Status of the minimum optical phonon frequency, formation energy and lattice parameter a calculations for crystals with the half-Heusler structure that contain silicon

Below are the minimum optical phonon frequency, formation energy and lattice parameter a for 13 crystals with the half-Heusler structure that contain silicon. I obtained every value from SevenNet-l3i5 calculations run in SevenNet 0.13.0.

| crystal | min. optical phonon at Γ (cm⁻¹) | formation energy (eV/atom) | a (Å) |
|---|---|---|---|
| PtSiPb | 31.93 | -0.0707 | 6.40 |
| MnAuSi | 85.45 | 0.1352 | 6.06 |
| MnPtSi | 135.03 | -0.3304 | 5.88 |
| MnAgSi | 142.28 | 0.3049 | 6.01 |
| ZnPtSi | 148.50 | -0.4403 | 5.88 |
| PdPtSi | 151.67 | -0.7247 | 5.73 |
| NiPtSi | 158.89 | -0.6283 | 5.54 |
| TiVSi | 166.31 | 0.3068 | 5.95 |
| HfPtSi | 173.98 | -1.0100 | 6.10 |
| CoWSi | 223.20 | -0.2709 | 5.56 |
| NiMoSi | 231.94 | -0.2906 | 5.60 |
| CoMoSi | 238.77 | -0.3053 | 5.58 |
| VNiSi | 282.96 | -0.3599 | 5.47 |

As far as I can see, the minimum optical phonon frequency tends to run against the lattice parameter a: where the lattice parameter a is larger, the minimum optical phonon frequency is usually lower. The trend fails for HfPtSi and MnPtSi. HfPtSi leads in lattice parameter a, 6.10 Å to 5.88 Å, and yet its minimum optical phonon frequency of 173.98 cm⁻¹ is higher than the 135.03 cm⁻¹ of MnPtSi. I also found NiMoSi and NiPtSi to go against the trend. The lattice parameter a of NiMoSi is larger, at 5.60 Å compared with 5.54 Å for NiPtSi, but its minimum optical phonon frequency is higher, at 231.94 cm⁻¹ against 158.89 cm⁻¹. The 3 crystals that contain nickel have a mean minimum optical phonon frequency of 224.60 cm⁻¹, while the others average 149.71 cm⁻¹.